We report minimum optical phonon frequency, volume per atom and electronic permittivity of 7 crystals of space group Cmmm, all computed with PBEsol using the unnamed plane-wave code.

| crystal | min. optical phonon at Γ (cm⁻¹) | volume per atom (Å³) | electronic relative permittivity |
|---|---|---|---|
| Ba3HfTi2O9 | -259.4 | 13.13 | 5.936 |
| MgBeC4 | -373.0 | 11.02 | 5.286 |
| KTaO3 | 47.7 | 13.30 | 4.824 |
| SrMgC4 | -168.3 | 16.64 | 3.748 |
| RbKAl2Br8 | -39.4 | 31.72 | 3.580 |
| LaSc2F9 | -159.4 | 19.16 | 2.166 |
| RbKAl2F8 | -34.0 | 13.48 | 2.065 |

Where the electronic permittivity is higher, the volume per atom is usually smaller. The trend does not hold for RbKAl2Br8 and RbKAl2F8: with a higher electronic permittivity (3.580 against 2.065), RbKAl2Br8 has a larger volume per atom (31.72 Å³ against 13.48 Å³). RbKAl2Br8 has the largest volume per atom (31.72 Å³), MgBeC4 the smallest (11.02 Å³). Where the phonon table shows a negative frequency, the mode is imaginary and the structure is unstable in this form.